Films that contain hafnium, mean nearest-neighbour distance and surface energy

This entry collects mean nearest-neighbour distance and surface energy of 9 films that contain hafnium. We calculated everything with SevenNet-0, using SevenNet 0.13.0.

```
crystal,crystal structure,film,mean nearest-neighbour distance (Å),surface energy (J/m²)
ScHf2C3(10-10),P-3m1,11.3 Å,2.2377,3.368
Hf2TiCN2(11-20),P3m1,7.9 Å,2.1161,2.471
HfN(10-10),NiAs type,10.8 Å,2.2365,1.943
HfPdSi(001),Pnma,11.3 Å,2.5554,1.923
ZrHfO4(010),P2_1/m,5.4 Å,2.0921,1.474
HfO2(001),Pbca,5.0 Å,2.0107,1.349
Sr2ZrHfO6(100),I4/m,8.6 Å,2.1328,1.099
CaHfO2F2(11-20),R3m,5.5 Å,2.0622,0.615
HfMoN2(11-20),P-6m2,7.2 Å,2.0381,0.534
```

Of all crystals in the table, HfPdSi(001) has the largest mean nearest-neighbour distance (2.5554 Å) and HfO2(001) the smallest mean nearest-neighbour distance (2.0107 Å). In most cases the crystal with the higher surface energy also has the larger mean nearest-neighbour distance. Compare Hf2TiCN2(11-20) with HfPdSi(001): surface energy is 2.471 J/m² and 1.923 J/m², mean nearest-neighbour distance is 2.1161 Å and 2.5554 Å. So Hf2TiCN2(11-20) has the higher surface energy but the smaller mean nearest-neighbour distance.